For 15 films with (0001) faces that contain hafnium, the density of states near the Fermi level and work function given below were calculated with PBEsol in VASP.

```
crystal,crystal structure,film,DOS within 0.2 eV of the Fermi level (states/eV per atom),work function (eV)
HfCu2P2(0001),P-3m1,18.3 Å,0.15,4.5
Zr4HfSe10(0001),R-3m,15.0 Å,0.30,4.9
HfTaSi4(0001),–,"9 Å, Hf at the surface",0.60,3.6
Hf5In4Sn6(0001),–,"13 Å, In at the surface",0.62,3.9
Hf5Sn6Pb4(0001),–,"13 Å, Pb at the surface",0.68,4.0
Hf5Sn6Sb4(0001),–,"13 Å, Sb at the surface",0.69,4.2
HfSn2(0001),P6_222,5.1 Å,0.85,3.9
HfTi6Al(0001),–,"9 Å, Al at the surface",1.42,4.3
Zr3Hf3Al2(0001),–,"10 Å, Hf at the surface",1.45,4.3
HfTi6In(0001),–,"9 Å, In at the surface",1.46,4.4
HfTi3(0001),–,"9 Å, Hf at the surface",1.56,4.5
ZrHfTi6(0001),–,"9 Å, Zr at the surface",1.58,4.4
Zr3Hf(0001),P6_3/mmc,7.6 Å,1.59,4.4
Lu3Hf2(0001),–,"13 Å, Hf at the surface",1.97,4.2
YHf(0001),–,"11 Å, Hf at the surface",2.11,4.0
```

Between the work function and the density of states near the Fermi level of these crystals there is no clear connection.